### Calculated density, density of states near the Fermi level, mean nearest-neighbour distance and Fermi velocity for crystals of three elements

For 7 crystals of three elements, density, density of states near the Fermi level, mean nearest-neighbour distance and Fermi velocity were calculated with optB88-vdW in VASP 6.6.1 and are given in the table.

| crystal | structure | density (g/cm³) | DOS within 0.2 eV of the Fermi level (states/eV per atom) | mean nearest-neighbour distance (Å) | mean Fermi velocity (×10⁵ m/s) |
|---|---|---|---|---|---|
| TiWC | P3m1 | 10.71 | 0.35 | 2.124 | 2.2 |
| NbCrN2 | P-6m2 | 7.33 | 0.66 | 2.120 | 2.1 |
| Hg2PCl | P3m1 | 6.63 | 0.17 | 2.582 | 3.6 |
| VAlMo | I4mm | 6.47 | 0.62 | 2.640 | 2.7 |
| ZrVC2 | R-3m | 6.29 | 0.47 | 2.186 | 3.8 |
| NbSbCl | P3m1 | 6.08 | 0.57 | 2.687 | 4.0 |
| InCuTe2 | R3m | 5.80 | 0.16 | 2.670 | 3.8 |

Where the mean nearest-neighbour distance was larger, the density was mostly lower. TiWC and NbCrN2 did not fit the tendency. TiWC had the larger mean nearest-neighbour distance, 2.124 Å against 2.120 Å, and still the higher density, 10.71 g/cm³ against 7.33 g/cm³. Of the crystals listed, NbSbCl had the largest mean nearest-neighbour distance, 2.687 Å, and NbCrN2 the smallest mean nearest-neighbour distance, 2.120 Å. Although TiWC and NbCrN2 were close in mean nearest-neighbour distance (2.124 Å, 2.120 Å), their density was not: 10.71 g/cm³ for TiWC, 7.33 g/cm³ for NbCrN2.